### Computed work function and maximum atomic spin moment for films that contain aluminium

This section records the work function and maximum atomic spin moment calculated for 10 films that contain aluminium. All values came from PBEsol calculations carried out in VASP 6.6.1. These calculations were based on structures that had earlier been relaxed with PBE.

```
crystal          crystal structure                    film  work function (eV)  max. spin moment of an atom (μB)
MnAlCoCu(110)                 P4mm                   8.3 Å                 4.7                             3.620
MnCrAlSb(001)                 P2_1                   9.9 Å                 4.2                             3.455
MnAl2Cu(110)                P4/mmm                   4.0 Å                 4.5                             3.192
MnAl2Ni(110)                P4/mmm                   9.9 Å                 4.7                             2.941
Mn2Al5(100)                 P4/mbm                  13.2 Å                 4.2                             2.817
LaCeAl2Si2(010)               Imm2                   4.3 Å                 3.1                             0.896
CeAl2Ga2(100)               I4/mmm                   4.2 Å                 4.2                             0.887
Al2CoRh(110)                P4/mmm                   4.2 Å                 4.8                             0.798
VAl3(100)                   I4/mmm                   5.7 Å                 4.5                             0.680
Ti2AlHg(110)                     –  8 Å, Hg at the surface                 4.3                             0.156
```

The maximum atomic spin moment ranged from 0.156 μB for Ti2AlHg(110) to 3.620 μB for MnAlCoCu(110). Across these crystals, the maximum atomic spin moment varied without any evident pattern with respect to the work function. A mean maximum atomic spin moment of 3.205 μB was found for the 5 crystals that contain manganese, against 0.683 μB for the rest.